We calculated the longitudinal speed of sound, bulk modulus and shear modulus of 13 crystals of space group Cm that contain sulfur with PET-MAD-S 1.6, using UPET. The results are collected in the table. Whether all of these crystals can actually be made was not shown by the calculations, and some exist only on paper.

```
crystal        longitudinal speed of sound (km/s)  bulk modulus (GPa)  shear modulus (GPa)
ZnCd3Te2SeS                                   3.6               46.67                16.87
Mg2Cd3Te4S                                    3.5               39.95                13.38
Zn4CdSeS4                                     4.8               68.56                28.42
Zn6Cd2SeS7                                    4.8               67.95                25.99
Mg3Zn3Se5S                                    4.6               54.16                22.18
Ag3TeC3S2N3                                   3.0               23.64                 4.49
VGaSb4S10                                     3.4               25.27                13.71
Rb2K2Se3S3                                    3.0               16.24                 8.67
Zn2Cd3Se2S3                                   4.2               59.94                21.20
ZnHg2Te2S                                     3.1               46.49                17.00
ZnHg2SeS2                                     3.5               56.80                18.63
Ag10P2S8ICl3                                  3.4               46.91                 9.82
Mg3Zn2CdSe3S3                                 4.7               56.04                22.16
```

The highest bulk modulus in the table was found for Zn4CdSeS4, at 68.56 GPa. The lowest bulk modulus was that of Rb2K2Se3S3, at 16.24 GPa. On the whole, the bulk modulus tended to be higher where the shear modulus was higher. Comparing Mg3Zn3Se5S with Zn2Cd3Se2S3 gave an exception. Mg3Zn3Se5S had a higher shear modulus, 22.18 GPa against 21.20 GPa, and still a bulk modulus that was lower, 54.16 GPa against 59.94 GPa. The trend also failed for VGaSb4S10 and Ag10P2S8ICl3. Although VGaSb4S10 had a higher shear modulus than Ag10P2S8ICl3 (13.71 GPa vs. 9.82 GPa), the bulk modulus of VGaSb4S10 (25.27 GPa) was lower than that of Ag10P2S8ICl3 (46.91 GPa). Averaged over the 8 crystals that contain zinc, the bulk modulus was 57.08 GPa. For the remaining crystals the mean was 30.40 GPa.